Status of the maximum shift of a host atom, defect formation energy and density of states near the Fermi level calculations for point defects in crystals that contain carbon

Below are the maximum shift of a host atom, defect formation energy and density of states near the Fermi level for 6 point defects in crystals that contain carbon. I obtained every value from r2SCAN calculations run in the unnamed code.

| crystal | crystal structure | defect | max. shift of a host atom (Å) | defect formation energy (eV) | DOS within 0.4 eV of the Fermi level (states/eV per atom) |
|---|---|---|---|---|---|
| Ta2CN | Cmc2_1 | Ta vacancy, cell of 31 atoms | 0.211 | 4.0 | 0.4 |
| Si3Ge3SnC | Pmm2 | C vacancy, cell of 31 atoms | 0.639 | 0.7 | 0.2 |
| Ta2Nb4C3 | Cm | Nb vacancy (site 3 of 4), cell of 26 atoms | 0.101 | 5.1 | 0.4 |
| VSiC2 | P3m1 | V interstitial, cell of 49 atoms | 1.309 | 1.0 | 0.4 |
| Si2Ge3C | P3m1 | Si-on-Ge antisite (next to 1 C), cell of 54 atoms | 0.055 | -0.5 | 0.1 |
| Hf2Ti2C3N | R-3m | N vacancy, cell of 31 atoms | 0.087 | 2.9 | 0.2 |

As far as I can see, the density of states near the Fermi level tends to follow the defect formation energy: where the defect formation energy is higher, the density of states near the Fermi level is usually higher too. I note an exception in the N vacancy in Hf2Ti2C3N compared with the V interstitial in VSiC2: its defect formation energy is higher (2.9 eV versus 1.0 eV), while its density of states near the Fermi level is lower (0.2 states/eV per atom versus 0.4 states/eV per atom). The 3 crystals that contain silicon have a mean defect formation energy of 0.4 eV, while the others average 4.0 eV.